r2SCAN calculations in VASP 6.6.1 gave the band gaps listed here for 9 crystals that contain arsenic. The mean atomic mass follows directly from the formula.

```
crystal      structure  mean atomic mass (u)  band gap (eV)
AlGa2In2As5         Cm                  77.1          0.688
KLaAs             Imm2                  84.3          0.000
ZrHf3AsC3         Pmmm                  92.2          0.000
BSbAsP             R3m                  59.6          0.000
In3SbAs2          Imm2                 102.7          0.000
KMgAs           P4/nmm                  46.1          1.793
AlIn3AsP3           Cm                  67.4          1.391
Ga6As5P             Cm                  68.7          1.137
Al2In3As5          R3m                  77.3          0.718
```

In most pairs of crystals, the one with the higher mean atomic mass has the smaller band gap. Compare Al2In3As5 and BSbAsP: the mean atomic mass is 77.3 u against 59.6 u, so higher for Al2In3As5, but the band gap of Al2In3As5, 0.718 eV, is larger than the 0.000 eV of BSbAsP.

Not all of these crystals need be makeable: such calculations do not show this, and some exist only on paper.